The table lists 7 crystals that contain tungsten with their transverse speed of sound, Young's modulus, formation energy and Fermi velocity. We calculate all values with r2SCAN in the unnamed code.

| crystal | structure | transverse speed of sound (km/s) | Young's modulus (GPa) | formation energy (eV/atom) | mean Fermi velocity (×10⁵ m/s) |
|---|---|---|---|---|---|
| TaWGe | I4mm | 2.4 | 222.27 | 0.0657 | 5.3 |
| CuIrWMo | Pmm2 | 2.7 | 296.29 | -0.0177 | 4.3 |
| TaWMo2 | Heusler | 2.9 | 313.28 | -0.1401 | 7.5 |
| TaW2Mo | P4mm | 2.8 | 326.93 | -0.1153 | 7.6 |
| HfWN | P3m1 | 3.0 | 345.10 | -0.7196 | 6.5 |
| WP | WC type | 3.6 | 390.32 | -0.4251 | 7.0 |
| VWN2 | Imm2 | 4.6 | 609.52 | -0.8589 | 4.0 |

Crystals with a higher Young's modulus mostly have a higher transverse speed of sound as well. TaWMo2 has a Young's modulus of 313.28 GPa and a transverse speed of sound of 2.9 km/s. TaW2Mo has a higher Young's modulus, 326.93 GPa. Its transverse speed of sound, 2.8 km/s, is nonetheless lower. This pair goes against the trend. The Young's modulus ranges from 222.27 GPa for TaWGe to 609.52 GPa for VWN2.